**Bulk modulus, Young's modulus and density of crystals of space group Pm**

Here we present bulk modulus, Young's modulus and density for 9 crystals of space group Pm, all calculated with MACE-MPA-0 in MACE 0.3.16.

| crystal | bulk modulus (GPa) | Young's modulus (GPa) | density (g/cm³) |
|---|---|---|---|
| Al2Ga2Sb3As | 53.0 | 68.6 | 4.642 |
| MgZnCu2O4 | 123.3 | 73.8 | 4.853 |
| Ti2NiMoSi4 | 139.2 | 173.2 | 5.356 |
| GaIn2Sb3 | 43.5 | 51.4 | 5.423 |
| Zn2CdCuO4 | 111.7 | 71.2 | 5.804 |
| Ni6PdIrSi8 | 162.2 | 181.1 | 7.124 |
| Ni3IrSi4 | 169.1 | 194.3 | 7.814 |
| CoNi2PdGe4 | 125.6 | 139.6 | 8.346 |
| IrRu3Si4 | 214.1 | 301.5 | 9.076 |

As a general tendency, the density is higher in crystals whose bulk modulus is higher. An exception appears for MgZnCu2O4 and GaIn2Sb3, where MgZnCu2O4 has the higher bulk modulus (123.3 GPa against 43.5 GPa) but a lower density (4.853 g/cm³ against 5.423 g/cm³).